## Crystals that contain nitrogen: Fermi velocity and density of states near the Fermi level

I ran PW91 calculations in VASP 6.6.1 for 11 crystals that contain nitrogen, and the table collects their Fermi velocity and density of states near the Fermi level. Structure relaxation was done earlier with PBE, and I kept those structures here.

```
crystal            mean Fermi velocity (×10⁵ m/s)  DOS within 0.2 eV of the Fermi level (states/eV per atom)
ZrN (rock salt)                              10.1                                                      0.339
TiWCN (R3m)                                   6.0                                                      0.343
TiNbCN (R3m)                                  6.1                                                      0.354
ScInBiN (P3m1)                                4.1                                                      0.429
TiVCN (R3m)                                   4.1                                                      0.440
WMoN2 (P-3m1)                                 7.3                                                      0.447
TiWCN (P3m1)                                  2.2                                                      0.515
TaNbCN (Pmm2)                                 3.7                                                      0.552
TaNbCN (P3m1)                                 3.5                                                      0.623
CoN (zinc blende)                             4.9                                                      0.752
ZrNbCN (Pmm2)                                 3.0                                                      0.782
```

Density of states near the Fermi level ranges from 0.339 states/eV per atom for ZrN up to 0.782 states/eV per atom for ZrNbCN. Sorting by Fermi velocity puts the crystals roughly, but not exactly, in order of falling density of states near the Fermi level.

One exception is CoN: its Fermi velocity is higher than that of TiWCN (P3m1) (4.9 ×10⁵ m/s against 2.2 ×10⁵ m/s), yet its density of states near the Fermi level is higher (0.752 states/eV per atom against 0.515 states/eV per atom). Averaged over the 4 crystals that contain titanium, the density of states near the Fermi level is 0.413 states/eV per atom, against 0.561 states/eV per atom for the rest.